Listed below are 9 crystals that contain phosphorus with their volume per atom and band gap, as calculated with SG4 in VASP. The mean atomic mass was not a calculated result. It followed directly from the chemical formula.

| crystal | mean atomic mass (u) | volume per atom (Å³) | band gap (eV) |
|---|---|---|---|
| GaP (rock salt) | 50 | 16.29 | 0.00 |
| CuSiP2 (I-42d) | 38 | 17.38 | 0.00 |
| Al2In3AsP2N2 (Pm) | 56 | 19.21 | 0.00 |
| AlGa3P4 (R3m) | 45 | 20.05 | 1.39 |
| Cd2Ge2AsP3 (C2) | 67 | 22.69 | 0.62 |
| Cd2GeSnP4 (I-4) | 68 | 23.46 | 0.69 |
| Cd2GeSnP4 (Aem2) | 68 | 23.54 | 0.17 |
| AlInAsP (R3m) | 62 | 23.95 | 1.22 |
| In3AgP2Se2 (P-4m2) | 84 | 26.27 | 0.00 |

In3AgP2Se2 showed the largest volume per atom in the table (26.27 Å³), while the smallest volume per atom, 16.29 Å³, was found for GaP. The table showed a tendency for crystals of higher mean atomic mass to have a larger volume per atom. Compared with AlInAsP, Cd2GeSnP4 (I-4) had a higher mean atomic mass, 68 u against 62 u, but a smaller volume per atom, 23.46 Å³ against 23.95 Å³, contrary to the tendency.